Calculated mean nearest-neighbour distance and elastic constant C11 of 18 crystals of three elements (PET-OMAD-S+D3(BJ), UPET 0.3.1). Mean atomic masses follow from the formulas, not from the calculations.

| crystal | structure | mean nearest-neighbour distance (Å) | mean atomic mass (u) | C11 (GPa) |
|---|---|---|---|---|
| GaB5N6 | P-62m | 1.4863 | 17.32 | 739 |
| Hf2SiN4 | I-42d | 1.8297 | 63.01 | 298 |
| Zr2SiN4 | I-42d | 1.8332 | 38.08 | 270 |
| MgGeN2 | I-42d | 1.9135 | 31.24 | 249 |
| Sc5Al2N7 | R-3m | 2.1467 | 26.91 | 449 |
| Zn2PCl | P3m1 | 2.3095 | 49.30 | 107 |
| GaAlP2 | P-4m2 | 2.3399 | 39.66 | 154 |
| Ga5In2P7 | R3m | 2.3560 | 56.79 | 136 |
| Ru4Si3Ge | R3 | 2.3853 | 70.15 | 357 |
| Mg2SiSe4 | spinel | 2.3945 | 56.08 | 109 |
| Ga5As4P | R3m | 2.3949 | 67.93 | 134 |
| AlIn2P3 | P3m1 | 2.4291 | 58.26 | 125 |
| CaAl2S4 | spinel | 2.4537 | 31.75 | 82 |
| Al4SbAs3 | R3m | 2.4562 | 56.81 | 114 |
| Ga7Sb2As5 | R3m | 2.4563 | 79.01 | 114 |
| ZnCdSe2 | P3m1 | 2.4659 | 83.93 | 83 |
| WPBr | R3m | 2.4718 | 98.24 | 194 |
| NaLiCl2 | P4/mmm | 2.6407 | 25.21 | 60 |

Crystals with a higher elastic constant C11 mostly have a smaller mean nearest-neighbour distance. WPBr is an exception: its elastic constant C11 is higher than that of Zn2PCl (194 GPa against 107 GPa), yet its mean nearest-neighbour distance is larger (2.4718 Å against 2.3095 Å). At 739 GPa, the elastic constant C11 of GaB5N6 is the highest elastic constant C11 in the table. At 60 GPa, that of NaLiCl2 is the lowest elastic constant C11.